**Table of refractive index, density and formation energy: crystals that contain oxygen**

Below are the refractive index, density and formation energy for 10 crystals that contain oxygen. All values are my own calculations, done with PBEsol in the unnamed code.

```
crystal      structure  long-wavelength refractive index  density (g/cm³)  formation energy (eV/atom)
BaSrZr2O6         Pmm2                              2.18              5.8                       -3.35
BaCaScTaO6       F-43m                              2.21              6.3                       -3.22
Mg2ZrTi3O10         Cm                              2.20              3.9                       -3.11
LaNbO4            C2/m                              2.12              5.0                       -3.08
CaV2O6            C2/m                              1.97              3.0                       -2.66
HfSnO4            Pnc2                              2.17              8.3                       -2.61
LiNbO3            C2/c                              2.07              4.1                       -2.59
ZrHfPb2O6       P4/mmm                              2.62              9.2                       -2.51
Li3PO4          Pmn2_1                              1.60              2.5                       -2.46
La2GaAg3O6        C2/m                              2.36              6.5                       -1.80
```

On the whole, the density is higher where the refractive index is higher. One pair that does not fit is BaCaScTaO6 (refractive index 2.21, density 6.3 g/cm³) and HfSnO4 (refractive index 2.17, density 8.3 g/cm³). The refractive index of BaCaScTaO6 is higher, and still its density is lower. I get the highest refractive index for ZrHfPb2O6, at 2.62, and the lowest refractive index for Li3PO4, at 1.60.